Elastic constant C33, maximum zone-centre phonon frequency without LO shift, shear modulus and Debye temperature across a set of crystals that contain aluminium

Using PET-OMAD-S calculations run in UPET, the elastic constant C33, maximum zone-centre phonon frequency without LO shift, shear modulus and Debye temperature were determined for 7 crystals that contain aluminium. The results are shown below.

| crystal | structure | C33 (GPa) | max. phonon at Γ, no LO shift (cm⁻¹) | shear modulus (GPa) | elastic Debye temperature (K) |
|---|---|---|---|---|---|
| AlGa2N3 | P3m1 | 380.94 | 736.07 | 104.0 | 664 |
| ScAl2In2N5 | I-4m2 | 203.95 | 709.33 | 64.8 | 506 |
| AlGa3P4 | P-4m2 | 119.38 | 444.45 | 44.0 | 419 |
| Al4Pt | I4/mmm | 178.99 | 310.18 | 41.3 | 337 |
| AlGa2InP4 | I-42m | 111.80 | 434.97 | 38.3 | 373 |
| AlAg | P-3m1 | 157.75 | 320.06 | 19.4 | 223 |
| Al2HgTe4 | I-4 | 47.22 | 330.38 | 17.5 | 182 |

Sorting the crystals by shear modulus reveals a general tendency for the elastic constant C33 to be higher where the shear modulus is higher. A counterexample is provided by AlGa3P4, whose shear modulus of 44.0 GPa is higher than the 41.3 GPa of Al4Pt, while its elastic constant C33 of 119.38 GPa is lower than that of Al4Pt, which is 178.99 GPa.